For 13 films with (001) faces, the surface energy and mean nearest-neighbour distance were calculated with SevenNet-0 in SevenNet and collected in the table below.

```
crystal        crystal structure    film  surface energy (J/m²)  mean nearest-neighbour distance (Å)
CaBi2(001)                  Cmcm  11.3 Å                  0.320                               3.1712
Nb(001)                      bcc  13.2 Å                  2.635                               2.8291
Pt4Ir(001)                  I4/m   7.9 Å                  1.956                               2.6792
Cr2MoGe6(001)               C222  20.0 Å                  0.912                               2.5612
W2MoSi6(001)                Immm   4.8 Å                  1.940                               2.4975
PdSe2(001)                  Pa-3   9.4 Å                 -0.013                               2.4929
CdO(001)               rock salt   7.1 Å                  0.529                               2.3841
YO(001)                rock salt  12.1 Å                  0.691                               2.3498
CrSi(001)                  P2_13   4.5 Å                  1.700                               2.2356
ZrN(001)               rock salt  11.4 Å                  1.150                               2.2225
HfO2(001)                   Pnma   6.5 Å                  0.761                               2.0634
GdGaO3(001)                 C2/m  17.3 Å                  1.627                               1.9666
SiGeO4(001)               P2_1/c   7.1 Å                  1.308                               1.7060
```

The table showed no evident trend linking the surface energy to the mean nearest-neighbour distance. The mean nearest-neighbour distance ranged from 1.7060 Å for SiGeO4(001) to 3.1712 Å for CaBi2(001).